### Formation energy, c-axis thermal expansion coefficient at 300 K and elastic constant C12 of crystals of space group R-3m

Listed here are 12 crystals of space group R-3m together with their formation energy, c-axis thermal expansion coefficient at 300 K and elastic constant C12, each obtained from a PBEsol calculation in VASP.

| crystal | formation energy (eV/atom) | c-axis thermal expansion coefficient at 300 K (×10⁻⁶/K) | C12 (GPa) |
|---|---|---|---|
| GaCuO2 | −1.4068 | 2 | 87 |
| CoPdO2 | −0.9430 | 5 | 144 |
| ZrHfN2 | −1.9840 | 6 | 155 |
| GaInO2 | −1.5350 | 8 | 92 |
| K3Cu3As2 | −0.2709 | 9 | 14 |
| NaTiO2 | −2.5582 | 16 | 77 |
| KYO2 | −2.8689 | 18 | 56 |
| Al2SbP | −0.1656 | 18 | 69 |
| NaSbN2 | −0.0106 | 18 | 73 |
| RbScSe2 | −1.6038 | 19 | 23 |
| LiYTe2 | −1.3107 | 27 | 21 |
| NaInSe2 | −0.8001 | 27 | 30 |

Of the crystals in the table, ZrHfN2 has the highest elastic constant C12, at 155 GPa, and K3Cu3As2 has the lowest, at 14 GPa. Sorting the table by c-axis thermal expansion coefficient at 300 K shows the elastic constant C12 changing in the opposite direction in most cases, if not in all. Among the crystals that break the pattern are KYO2 and K3Cu3As2, where a larger c-axis thermal expansion coefficient at 300 K for KYO2 (18 ×10⁻⁶/K against 9 ×10⁻⁶/K) goes with a higher elastic constant C12 (56 GPa against 14 GPa).